Listed are 17 crystals that contain cadmium with their density, mean nearest-neighbour distance, longitudinal speed of sound and bulk modulus, all calculated with MACE-MPA-0 as implemented in MACE.

```
crystal,density (g/cm³),mean nearest-neighbour distance (Å),longitudinal speed of sound (km/s),bulk modulus (GPa)
CdHg3Te3S (Pmm2),6.817,2.75,2.832,36.67
ZnCdHgTe3 (P3m1),6.102,2.78,3.028,36.91
Zn2Cd2HgTe5 (Cm),5.856,2.76,3.147,37.84
ZnCdSn2Sb4 (I-4),5.498,2.74,3.274,41.66
MgCd (Pmma),5.278,3.08,3.378,38.53
Zn2Cd2Te2SeS (Pmm2),5.201,2.56,3.592,44.25
Zn6CdTe5Se2 (R3m),5.325,2.62,3.641,45.00
CdHgS2 (P4/mmm),7.284,2.77,3.720,68.24
GaInCdS4 (P222),3.984,2.38,3.894,36.25
Cd3Se2S (P-3m1),6.423,2.82,3.903,61.41
Zn2CdSe2S (P1),4.893,2.46,4.085,52.79
CdCuGeO4 (Pmc2_1),6.428,2.01,4.921,105.56
Ga4CdSnO8 (F-43m),6.128,2.07,5.002,126.08
ZnCd3O4 (Pm-3m),7.536,2.34,5.078,131.11
Mg2Zn2CdS5 (Imm2),3.333,2.43,5.194,60.10
ScInCdO4 (Imma),5.717,2.17,5.790,129.36
Mn2CdSnO6 (R3),6.035,2.01,6.049,158.25
```

The bulk modulus tends to follow the longitudinal speed of sound: a higher longitudinal speed of sound usually comes with a higher bulk modulus. GaInCdS4 and ZnCdSn2Sb4 go against this tendency: GaInCdS4 has the higher longitudinal speed of sound (3.894 km/s against 3.274 km/s), yet its bulk modulus is lower (36.25 GPa against 41.66 GPa). The same deviation occurs for Zn2CdSe2S and CdHgS2. With a longitudinal speed of sound of 4.085 km/s against 3.720 km/s, Zn2CdSe2S has the higher longitudinal speed of sound, while its bulk modulus (52.79 GPa) is lower than that of CdHgS2 (68.24 GPa). The bulk moduli span 36.25 GPa (GaInCdS4) to 158.25 GPa (Mn2CdSnO6). The mean bulk modulus is 130.07 GPa for the 5 crystals that contain oxygen and 46.64 GPa for all others.